### Crystals that contain manganese: minimum optical phonon frequency, elastic constant C12, elastic constant C13 and maximum zone-centre phonon frequency without LO shift

The table below gives the minimum optical phonon frequency, elastic constant C12, elastic constant C13 and maximum zone-centre phonon frequency without LO shift of 8 crystals that contain manganese, which I calculated with SevenNet-0 in SevenNet 0.13.0.

| crystal | min. optical phonon at Γ (cm⁻¹) | C12 (GPa) | C13 (GPa) | max. phonon at Γ, no LO shift (cm⁻¹) |
|---|---|---|---|---|
| CaMnS2 (R3m) | 64.1 | 35 | 30.9 | 279 |
| MnCuS2 (R-3m) | 30.9 | 61 | 53.5 | 237 |
| YMnAs2 (P4/nmm) | 13.5 | 73 | 55.2 | 228 |
| Mn2ZnAu (P4/mmm) | 100.5 | 83 | 87.1 | 200 |
| Mn3Al3Co2 (P-6m2) | -84.6 | 100 | 54.3 | 352 |
| LuMn2AlAs (I4mm) | 95.3 | 102 | 67.3 | 359 |
| MnAl2Ir (P4/mmm) | 110.8 | 116 | 145.7 | 307 |
| ZrTiMn2O6 (R3) | 107.1 | 126 | 89.5 | 610 |

I find the largest value of maximum zone-centre phonon frequency without LO shift for ZrTiMn2O6, 610 cm⁻¹, and the smallest for Mn2ZnAu, 200 cm⁻¹. Where the elastic constant C12 is higher, the maximum zone-centre phonon frequency without LO shift tends to be higher too. The tendency does not hold for Mn2ZnAu and CaMnS2. Although Mn2ZnAu has the higher elastic constant C12, 83 GPa compared with 35 GPa, its maximum zone-centre phonon frequency without LO shift of 200 cm⁻¹ is lower than the 279 cm⁻¹ of CaMnS2. In the phonon table, I list imaginary frequencies as negative numbers. Any negative entry means the structure is not stable in this form.